The table below lists the calculated band gap and effective hole mass of 6 crystals that contain arsenic, obtained with PBE+D3(BJ) in GPAW 26.7.0. Unlike the other columns, the mean atomic mass comes from the formula alone rather than from the calculations.

| crystal | band gap (eV) | mean atomic mass (u) | hole mass (mₑ) |
|---|---|---|---|
| Sb3AsSe3 (R3m) | 0.76 | 97 | 0.74 |
| Al2Ga3As2P3 (Cm) | 1.50 | 51 | 0.22 |
| AsSI (Pnma) | 1.25 | 78 | 0.51 |
| Al2SbAs (P-4m2) | 0.74 | 63 | 0.20 |
| CuBiAsCl (R3m) | 0.63 | 96 | 0.74 |
| Al2AsPSe4S4 (P2) | 1.29 | 50 | 0.89 |

The mean atomic mass and the band gap tend to run counter to each other, with a higher mean atomic mass generally accompanied by a smaller band gap. Not every crystal follows this pattern. Compare Sb3AsSe3 and Al2SbAs, whose mean atomic mass values are 97 u and 63 u, respectively. Although the mean atomic mass of Sb3AsSe3 is higher, its band gap (0.76 eV) is larger than that of Al2SbAs (0.74 eV). Of all entries, Al2Ga3As2P3 shows the largest band gap, 1.50 eV, and CuBiAsCl the smallest, 0.63 eV.